The following table gives calculated values for 11 point defects in crystals that contain indium. The maximum shift of a host atom, outward shift of the neighbours and gap between filled and empty levels were computed with PBE+D3(BJ), and all runs were performed with the unnamed code.

```
crystal,crystal structure,defect,max. shift of a host atom (Å),mean outward shift of neighbours (Å),gap between filled and empty levels (eV)
In3TeSeS,Cm,"Te-on-S antisite (site 1 of 2), cell of 36 atoms",0.136,0.103,0.42
GaIn3Se4,P3m1,"Ga-on-In antisite (site 3 of 3), cell of 32 atoms",0.181,-0.143,0.32
In8TeSe6S,Cm,"Se vacancy (site 2 of 6), cell of 31 atoms",0.299,-0.269,0.30
Ga2In2TeSe3,Cm,"Se-on-Te antisite, +1% biaxial strain in the (100) plane, cell of 32 atoms",0.087,-0.071,0.18
Ga3InTe2Se2,P3m1,"Te vacancy (next to 3 Ga), cell of 31 atoms",0.248,-0.236,0.00
GaInSeS,P3m1,"Se-on-S antisite (next to 3 In), cell of 32 atoms",0.030,0.025,0.51
AlInSe2,Cm,"Se vacancy (site 1 of 6), cell of 35 atoms",0.621,0.380,0.00
InS,C2/m,"In vacancy, +1% biaxial strain in the (001) plane, cell of 35 atoms",0.596,0.114,0.00
In4TeSe2S,P3m1,"Se-on-S antisite (site 1 of 2), cell of 48 atoms",0.058,0.056,0.21
Ga3InSe4,P3m1,"Ga vacancy (site 1 of 3), cell of 31 atoms",0.809,-0.447,0.00
GaIn3Se3S,P3m1,"Ga vacancy, cell of 31 atoms",1.072,-0.528,0.00
```

The table shows a tendency for the maximum shift of a host atom to decrease as the gap between filled and empty levels increases, though not without exceptions. The comparison of the Te-on-S antisite in In3TeSeS with the Se-on-S antisite in In4TeSe2S runs against this tendency. Although the gap between filled and empty levels of the Te-on-S antisite in In3TeSeS is larger, at 0.42 eV compared with 0.21 eV, its maximum shift of a host atom of 0.136 Å is larger than the 0.058 Å of the Se-on-S antisite in In4TeSe2S.